# Calculated transverse speed of sound, effective electron mass and minimum direct gap of crystals that contain aluminium

Calculated transverse speed of sound, effective electron mass and minimum direct gap for 8 crystals that contain aluminium are given in the table. The calculations used optB88-vdW as implemented in CP2K 2026.2.

| crystal | transverse speed of sound (km/s) | electron mass (mₑ) | minimum direct gap (eV) |
|---|---|---|---|
| LiAlS2 (R-3m) | 4.4 | 0.505 | 3.087 |
| Al4As3P (P-43m) | 3.6 | 0.324 | 1.613 |
| AlGa2As2P (I-4m2) | 3.2 | 0.062 | 0.932 |
| GaAlAs2 (P-4m2) | 3.1 | 0.055 | 0.763 |
| Al3BAs2P2 (P3m1) | 4.0 | 0.140 | 0.644 |
| AlInAsP (P3m1) | 2.8 | 0.063 | 0.492 |
| Al2SbAs (R3m) | 3.0 | 0.092 | 0.449 |
| GaAlSb2 (P-4m2) | 2.5 | 0.024 | 0.298 |

The transverse speed of sound and the minimum direct gap broadly rise together. Crystals with a higher transverse speed of sound mostly also have a larger minimum direct gap. This does not hold for Al3BAs2P2 and AlGa2As2P. Although the transverse speed of sound of Al3BAs2P2 is higher (4.0 km/s compared with 3.2 km/s), its minimum direct gap is smaller (0.644 eV compared with 0.932 eV). For the 3 crystals that contain gallium, the transverse speed of sound averages 2.9 km/s. The remaining crystals average 3.6 km/s. The transverse speed of sound ranges from 2.5 km/s for GaAlSb2 to 4.4 km/s for LiAlS2.